This report covers 8 crystals that contain germanium. Their density, formation energy and mean nearest-neighbour distance were obtained from PET-OMat-S calculations carried out with UPET 0.3.1. The mean atomic mass is not a calculated property here. It is taken straight from the composition given by the formula.

| crystal | structure | mean atomic mass (u) | density (g/cm³) | formation energy (eV/atom) | mean nearest-neighbour distance (Å) |
|---|---|---|---|---|---|
| Si6Ge2SnC3 | Cm | 39.0 | 3.872 | 0.352 | 2.063 |
| Si3Ge2PbC2 | R3m | 57.6 | 5.648 | 0.231 | 2.177 |
| Ge5Sn | Imm2 | 80.3 | 5.146 | 0.024 | 2.526 |
| Mn3Co2IrGe6 | Cmmm | 75.9 | 8.347 | -0.175 | 2.481 |
| IrGe | Pnma | 132.4 | 13.731 | -0.321 | 2.506 |
| HfTiCu2Ge2 | I4mm | 83.1 | 8.895 | -0.440 | 2.592 |
| Li2AuGe | F-43m | 70.9 | 7.705 | -0.504 | 2.707 |
| Pd3PtSi3Ge | Pm | 83.9 | 8.956 | -0.528 | 2.457 |

The highest formation energy belongs to Si6Ge2SnC3 (0.352 eV/atom), the lowest formation energy to Pd3PtSi3Ge (-0.528 eV/atom). If you compare two crystals from the table, the one with the higher formation energy usually has the lower density. An example that breaks the trend is IrGe, which has a higher formation energy than Li2AuGe (-0.321 eV/atom and -0.504 eV/atom) but a density that is higher (13.731 g/cm³ and 7.705 g/cm³). If we split the table into the 3 crystals that contain silicon and the rest, the mean formation energy comes out at 0.018 eV/atom and -0.283 eV/atom respectively.